Survey of Debye temperature, Poisson's ratio and bulk modulus across crystals of space group Pmm2

The table below lists the Debye temperature, Poisson's ratio and bulk modulus of 19 crystals of space group Pmm2, calculated with MACE-MPA-0 in MACE 0.3.16.

| crystal | elastic Debye temperature (K) | Poisson's ratio | bulk modulus (GPa) |
|---|---|---|---|
| InCuAgAu | 169.42 | 0.391 | 82.6 |
| RbLaSeO | 181.21 | 0.321 | 30.0 |
| Ga3InSb4 | 219.32 | 0.287 | 46.9 |
| Al2GaIn3Sb3As3 | 228.73 | 0.306 | 50.3 |
| Co2AgSn | 251.27 | 0.350 | 97.6 |
| Mg6Te2SeS3 | 268.85 | 0.337 | 46.8 |
| Ga4SbAs2P | 292.99 | 0.274 | 61.2 |
| NiCu2Pt | 321.92 | 0.334 | 168.4 |
| Mn2FePd4Pt | 329.28 | 0.316 | 154.2 |
| SrZr2PbO6 | 382.80 | 0.324 | 127.0 |
| FeNi2Pt | 401.96 | 0.304 | 212.7 |
| CuRu3 | 442.62 | 0.317 | 270.7 |
| MnFe2Ni7Pd2 | 455.47 | 0.292 | 185.2 |
| RbLiTa2O6 | 462.43 | 0.247 | 124.4 |
| MnFeNi6 | 464.08 | 0.304 | 185.0 |
| Si11Ge | 523.60 | 0.261 | 84.7 |
| NaLaTi2O6 | 556.71 | 0.285 | 143.9 |
| Hf3Si2Ge2SnO16 | 594.39 | 0.276 | 212.8 |
| NbMoN2 | 646.37 | 0.326 | 392.9 |

Crystals with a higher Debye temperature tend to have a higher bulk modulus as well, although the trend is not without exceptions. One departure from the trend concerns Si11Ge and NiCu2Pt. With 523.60 K against 321.92 K, Si11Ge has the higher Debye temperature, but its bulk modulus (84.7 GPa) is lower than that of NiCu2Pt (168.4 GPa).